Calculated defect formation energy and density of states near the Fermi level of point defects in crystals that contain hafnium

We calculate the defect formation energy and density of states near the Fermi level of 8 point defects in crystals that contain hafnium with PBEsol in SIESTA 5.4.2, and the table below gives the results.

<table>
<tr><th>crystal</th><th>crystal structure</th><th>defect</th><th>defect formation energy (eV)</th><th>DOS within 0.4 eV of the Fermi level (states/eV per atom)</th></tr>
<tr><td>HfWO5</td><td>Pm</td><td>H interstitial, −1% biaxial strain in the (001) plane, cell of 29 atoms</td><td>-1.60</td><td>0.044</td></tr>
<tr><td>HfTa4C5</td><td>C2/m</td><td>C vacancy (next to 2 Hf and 4 Ta), cell of 29 atoms</td><td>0.94</td><td>0.295</td></tr>
<tr><td>HfTaC2</td><td>R-3m</td><td>C vacancy, cell of 27 atoms</td><td>1.06</td><td>0.252</td></tr>
<tr><td>Zr2Hf2C3N</td><td>R3m</td><td>C vacancy (next to 6 Hf), cell of 31 atoms</td><td>2.03</td><td>0.218</td></tr>
<tr><td>HfPtSi2</td><td>Pmn2_1</td><td>Hf vacancy, cell of 31 atoms</td><td>2.55</td><td>0.345</td></tr>
<tr><td>Zr2HfN3</td><td>Cmcm</td><td>N vacancy (next to 2 Hf and 4 Zr), cell of 23 atoms</td><td>3.98</td><td>0.335</td></tr>
<tr><td>HfN</td><td>NiAs type</td><td>N vacancy, cell of 35 atoms</td><td>4.17</td><td>0.256</td></tr>
<tr><td>Hf8C5</td><td>R-3m</td><td>Hf vacancy (4-fold site), cell of 25 atoms</td><td>5.19</td><td>0.502</td></tr>
</table>

Sorting the rows by defect formation energy shows that the density of states near the Fermi level mostly grows along with it, so a higher defect formation energy tends to mean a higher density of states near the Fermi level. The C vacancy in Zr2Hf2C3N and the C vacancy in HfTa4C5 go against this tendency: the C vacancy in Zr2Hf2C3N has the higher defect formation energy (2.03 eV against 0.94 eV), yet its density of states near the Fermi level is lower, 0.218 states/eV per atom against 0.295 states/eV per atom. The report treats neutral defects and gives their energies for atom exchange with the pure elements.